Calculated values of band gaps for crystals of space group I-4

For 15 crystals of space group I-4, the band gaps were calculated with PBEsol using VASP. The results are tabulated below. All structures were taken from prior relaxations with PBE. Unlike the other columns, the mean atomic mass came from the formula rather than from the calculations.

| crystal | band gap (eV) | mean atomic mass (u) |
|---|---|---|
| Si5Ge2C | 0.2 | 37.2 |
| Ba2WTeO8 | 3.0 | 59.5 |
| AlPO4 | 5.6 | 20.3 |
| AlCuSiSe4 | 1.6 | 62.1 |
| SrCaTiSnO6 | 2.8 | 39.0 |
| Hf5GeN8 | 1.7 | 76.9 |
| Al4AsP3O16 | 4.7 | 22.2 |
| ZrHfSi2O8 | 4.2 | 37.8 |
| ScPO4 | 5.1 | 23.3 |
| Si5GeC4 | 0.8 | 26.1 |
| BaCoSnTe4 | 0.0 | 117.9 |
| Hf2VAlO8 | 1.7 | 46.9 |
| Zr2SiGeO8 | 3.9 | 34.3 |
| GaCuBTe4 | 0.0 | 93.5 |
| KIn2AgSe4 | 0.5 | 86.6 |

With an almost equal mean atomic mass, at 37.2 u and 37.8 u, Si5Ge2C and ZrHfSi2O8 still differed in the band gap, at 0.2 eV and 4.2 eV. The band gap mostly fell as the mean atomic mass rose across the table.

Against this, Ba2WTeO8 had a higher mean atomic mass than Si5GeC4 (59.5 u and 26.1 u), while its band gap was larger (3.0 eV and 0.8 eV). The mean band gap was 5.1 eV for the 3 crystals that contain phosphorus and 1.7 eV for all other entries.